In this exercise we work with 6 crystals that contain molybdenum, whose minimum optical phonon frequency, density and maximum zone-centre phonon frequency without LO shift were computed at the PBE level in GPAW 26.7.0.

```
crystal	min. optical phonon at Γ (cm⁻¹)	density (g/cm³)	max. phonon at Γ, no LO shift (cm⁻¹)
NbMo2 (CdI2 type)	197.1	9.601	231.1
MoSiC2 (P6_3mc)	70.8	5.234	758.1
Nb2Mo (I4/mmm)	183.1	9.081	217.8
GaMo2 (P6_3/mmc)	-76.1	9.397	273.4
MoP (I4_1md)	146.6	7.222	426.2
RuMoSi (half-Heusler)	219.8	7.645	304.7
```

As a rule, though not without exceptions, a higher maximum zone-centre phonon frequency without LO shift goes with a lower density in this table. NbMo2 runs against this trend. Its maximum zone-centre phonon frequency without LO shift is higher than that of Nb2Mo (231.1 cm⁻¹ against 217.8 cm⁻¹), yet its density is higher (9.601 g/cm³ against 9.081 g/cm³). Reading down the column, NbMo2 has the highest density, 9.601 g/cm³, and MoSiC2 the lowest, 5.234 g/cm³.

Usually the volumes obtained with PBE are slightly too large, and the densities accordingly slightly too low. Look at the sign of each phonon frequency in the table. A negative sign indicates an imaginary frequency, and this means the structure is unstable in the present form.